For 8 crystals of space group P6_3mc that contain carbon we calculated the minimum optical phonon frequency and lattice parameter a with LDA, using the unnamed plane-wave code. The results are collected in the table below.

| crystal | min. optical phonon at Γ (cm⁻¹) | a (Å) |
|---|---|---|
| ZrSiC2 | 41 | 3.33 |
| TaGeC2 | 49 | 3.25 |
| HfSiC2 | 46 | 3.32 |
| TaVC2 | 96 | 3.51 |
| TiSiC2 | 106 | 3.20 |
| MoSiC2 | 77 | 3.07 |
| TaSiC2 | 65 | 3.18 |
| WSiC2 | 59 | 3.07 |

The series TiSiC2 3.20 Å, ZrSiC2 3.33 Å, HfSiC2 3.32 Å differs only in one element, taken successively down a group, but the lattice parameter a shows no monotonic trend along it. No clear relationship between the minimum optical phonon frequency and the lattice parameter a is apparent in this table.